## Calculated band gaps of crystals of space group P2

For 10 crystals of space group P2, the band gaps were calculated with PBE using CP2K 2026.2, and the values are given below. It should be kept in mind that the mean atomic mass is given by the formula alone.

| crystal | mean atomic mass (u) | band gap (eV) |
|---|---|---|
| HfTi2VSe8 | 79.74 | 0.00 |
| Zr3WSi5Ge3 | 67.99 | 0.00 |
| AlGaCdS4 | 48.19 | 2.37 |
| ZrSiPbO6 | 46.94 | 2.04 |
| ZrTiMoSi6 | 44.84 | 0.00 |
| BaCaAl7Ga | 43.60 | 0.00 |
| ZrHfTi2O8 | 41.12 | 2.78 |
| ZrSiSnO6 | 37.11 | 3.49 |
| ZrSiGeO6 | 31.99 | 4.50 |
| ZrTi3O8 | 30.23 | 2.68 |

Crystals with a larger band gap tend to have a lower mean atomic mass. An exception is found in AlGaCdS4 and BaCaAl7Ga: the band gap of AlGaCdS4 is larger (2.37 eV against 0.00 eV), yet its mean atomic mass is higher (48.19 u against 43.60 u). A deviation of the same kind is observed for ZrSiSnO6 relative to ZrTi3O8. The band gap of ZrSiSnO6 is larger, at 3.49 eV against 2.68 eV, but a higher mean atomic mass is obtained for it (37.11 u against 30.23 u). Among the crystals, 5 contain oxygen. Their mean band gap is 3.10 eV, against 0.47 eV for the remainder. The band gap is seen to fall at every step of the series ZrSiGeO6 4.50 eV, ZrSiSnO6 3.49 eV, ZrSiPbO6 2.04 eV, in which a single element is replaced by the next one down its group. With PBE, band gaps are usually obtained that are smaller than the measured values.